Tellurium vacancies: gap between filled and empty levels and defect formation energy

Each of the 15 tellurium vacancies in the table was calculated with r2SCAN+rVV10 using VASP, and the columns give their gap between filled and empty levels and defect formation energy.

| crystal | crystal structure | defect | gap between filled and empty levels (eV) | defect formation energy (eV) |
|---|---|---|---|---|
| Mo4Te5S3 | Cm | Te vacancy (site 3 of 5), cell of 23 atoms | 0.0 | 2.947 |
| ScGe2SbTe5 | P3m1 | Te vacancy (next to 3 Sc), cell of 35 atoms | 0.0 | 3.492 |
| Ge4Sb2Te7 | R-3m | Te vacancy (site 2 of 4), cell of 51 atoms | 0.0 | 1.607 |
| WMoTe2Se2 | P3m1 | Te vacancy (next to 3 Mo), cell of 23 atoms | 0.0 | 2.599 |
| W3MoTe4Se4 | Pm | Te vacancy (site 1 of 4), cell of 23 atoms | 0.0 | 2.841 |
| GeSnTeS | R3m | Te vacancy, cell of 27 atoms | 0.0 | 2.121 |
| Ge2TeSe | R3m | Te vacancy, cell of 27 atoms | 0.1 | 2.672 |
| ZrPtTeS3 | P3m1 | Te vacancy, cell of 23 atoms | 0.1 | 1.938 |
| W2Mo2Te5Se3 | P3m1 | Te vacancy (site 1 of 5), cell of 35 atoms | 0.1 | 2.762 |
| WMo3Te8 | Imm2 | Te vacancy (site 3 of 4), cell of 23 atoms | 0.2 | 3.059 |
| Mo2Te3Se | P3m1 | Te vacancy (site 1 of 3), cell of 23 atoms | 0.2 | 2.749 |
| MgSnTeS | R3m | Te vacancy, cell of 27 atoms | 0.4 | 1.708 |
| WMo3Te7Se | P3m1 | Te vacancy (site 7 of 7), cell of 35 atoms | 0.4 | 2.770 |
| GeBi4Te7 | P-3m1 | Te vacancy (site 1 of 4), cell of 35 atoms | 0.5 | 1.800 |
| MoTe2 | R3m | Te vacancy (site 1 of 2), cell of 35 atoms | 0.6 | 2.315 |

Of the crystals listed, the Te vacancy in ScGe2SbTe5 has the highest defect formation energy, 3.492 eV, and the Te vacancy in Ge4Sb2Te7 the lowest, 1.607 eV. Between the gap between filled and empty levels and the defect formation energy there is no clear relation in this table. If we separate the 8 crystals that contain molybdenum from the others, their mean defect formation energy is 2.755 eV against 2.191 eV.